Densities of states near the Fermi level of crystals that contain tungsten

Calculations with vdW-DF-cx, run in SIESTA, provide the densities of states near the Fermi level of the 13 crystals that contain tungsten in the table below. PBEsol provides the relaxed crystal structures that these calculations start from. The formula alone fixes the mean atomic mass, so this column does not depend on the calculations.

| crystal | structure | mean atomic mass (u) | DOS within 0.2 eV of the Fermi level (states/eV per atom) |
|---|---|---|---|
| HfWN2 | P-6m2 | 97.6 | 0.18 |
| Zr3HfWC5 | R3m | 69.6 | 0.23 |
| ZrVWC2 | R3m | 70.0 | 0.33 |
| HfW2N3 | P-3m1 | 98.0 | 0.40 |
| TaW2Mo3 | Cmm2 | 139.4 | 0.47 |
| W4Mo3 | Fmmm | 146.2 | 0.54 |
| TiCr2WC2 | P4mm | 60.0 | 0.60 |
| Ti2Ru3W | P4/mmm | 97.1 | 0.64 |
| TaNbW2 | P2/m | 160.4 | 0.66 |
| WMo2N | P6_3/mmc | 97.4 | 0.68 |
| PtW3 | Cu3Au type | 186.7 | 0.74 |
| CoIrW | Imma | 145.0 | 1.37 |
| Rb2TlWF6 | Fm-3m | 67.3 | 1.59 |

The density of states near the Fermi level ranges from 0.18 states/eV per atom for HfWN2 to 1.59 states/eV per atom for Rb2TlWF6. Knowing the density of states near the Fermi level of a crystal in this table tells us little about its mean atomic mass. The mean density of states near the Fermi level is 0.27 states/eV per atom among the 3 crystals that contain hafnium, compared with 0.76 states/eV per atom among the others. Some of these crystals exist only on paper, and calculations like these cannot show whether all of them can be made.